# Crystals of space group Pnma: volume per atom and effective hole mass

This section treats 10 crystals of space group Pnma. The table gives their volume per atom and effective hole mass, each computed with PBE in Quantum ESPRESSO 7.5.

```
crystal,volume per atom (Å³),hole mass (mₑ)
CuBiS2,22.387,4.98
In2SiO5,13.804,3.81
LiMnPO4,11.097,2.91
Al2SiO5,10.740,2.47
SrSnO3,13.736,2.03
CaSeO3,14.964,1.84
KBaI3,51.125,1.12
YScO3,12.479,0.99
CaZrO3,13.144,0.89
LaTeBr,30.822,0.51
```

In this table the volume per atom and the effective hole mass show no clear relation. For the effective hole mass, CuBiS2 marks the upper end of the table at 4.98 mₑ, and LaTeBr marks the lower end at 0.51 mₑ.